This table holds calculated values for 9 crystals of three elements. It gives their density of states near the Fermi level and mean nearest-neighbour distance. optB86b-vdW in VASP was used. A note on the mass column. No calculation is needed for it. It comes from the chemical formula alone.

```
crystal   structure  DOS within 0.2 eV of the Fermi level (states/eV per atom)  mean nearest-neighbour distance (Å)  mean atomic mass (u)
CaZn2Sb2      P-3m1                                                       0.05                                 2.80                    83
Cd2TeSe       P-6m2                                                       0.16                                 2.93                   108
GaNi5As      P4/mmm                                                       0.23                                 2.39                    63
Al2CuPt3     P4/mmm                                                       0.30                                 2.62                   117
ZrTiSi4        F222                                                       0.36                                 2.60                    42
Al2CuRh3     P4/mmm                                                       0.51                                 2.55                    71
TiTa2N3        Amm2                                                       0.51                                 2.20                    75
Mn3SnC        Pm-3m                                                       0.78                                 2.10                    59
LaRu3Si2     P6/mmm                                                       0.88                                 2.57                    83
```

- Which crystal has the largest mean nearest-neighbour distance? It is Cd2TeSe, at 2.93 Å. The smallest belongs to Mn3SnC, at 2.10 Å.
- Now compare density of states near the Fermi level and mean nearest-neighbour distance. Crystals with a higher density of states near the Fermi level mostly have a smaller mean nearest-neighbour distance. This is a tendency, not a strict rule.
- Here is a case that breaks the rule. LaRu3Si2 has a density of states near the Fermi level of 0.88 states/eV per atom, TiTa2N3 one of 0.51 states/eV per atom. So the density of states near the Fermi level is higher for LaRu3Si2. Its mean nearest-neighbour distance is 2.57 Å, though, and that is larger than 2.20 Å for TiTa2N3.